This table covers 6 crystals of space group Pmm2 that contain arsenic. It shows net spin moments per atom. These were computed with PBEsol, using GPAW 26.7.0. Note on the mass column: it is taken from the formula, not from the calculations.

| crystal | mean atomic mass (u) | net moment per atom (μB) |
|---|---|---|
| CrNiAs | 61.9 | 0.72 |
| MnCrNi2As2 | 62.4 | 0.74 |
| MnNiAs | 62.9 | 0.71 |
| MnCoAs | 62.9 | 0.99 |
| MnCuAs | 64.5 | 0.93 |
| Mn4Pb4As3P | 108.7 | 0.00 |

The largest net spin moment per atom in the table belongs to MnCoAs. The smallest belongs to Mn4Pb4As3P. Net spin moment per atom does not tell us much about mean atomic mass here. There is no clear pattern.